Calculated formation energy, density and mean nearest-neighbour distance for crystals of space group Pm that contain silicon

Using VASP, the formation energy, density and mean nearest-neighbour distance of the 8 crystals of space group Pm that contain silicon collected in this table were computed with PBE. The column of mean atomic masses is derived from the formulas rather than computed.

| crystal | formation energy (eV/atom) | mean atomic mass (u) | density (g/cm³) | mean nearest-neighbour distance (Å) |
|---|---|---|---|---|
| Ti2NiPt3Si2 | -0.71 | 99.5 | 11.1 | 2.4508 |
| Co2PdIrSi4 | -0.58 | 66.1 | 8.3 | 2.3116 |
| TiPd2PtSi4 | -0.50 | 71.0 | 7.7 | 2.4890 |
| Zr5Hf3Si8 | -0.90 | 76.0 | 7.2 | 2.6013 |
| Ti4Pd3PtSi8 | -0.53 | 58.2 | 6.5 | 2.4936 |
| CoNi3Si3Ge | -0.46 | 49.0 | 6.5 | 2.2986 |
| HfTi2V2Si3 | -0.38 | 57.5 | 6.4 | 2.5402 |
| ZrHfSiGeO8 | -2.71 | 41.5 | 6.3 | 1.9164 |

Among these crystals, HfTi2V2Si3 has the highest formation energy, -0.38 eV/atom, and ZrHfSiGeO8 the lowest formation energy, -2.71 eV/atom. Here the mean nearest-neighbour distance and the formation energy appear to be largely unrelated. Splitting the table into the 3 crystals that contain hafnium and the rest gives mean values of formation energy of -1.33 eV/atom and -0.56 eV/atom, respectively.

From calculations of this kind alone, it is not clear that all of these crystals can be made, and some exist only on paper.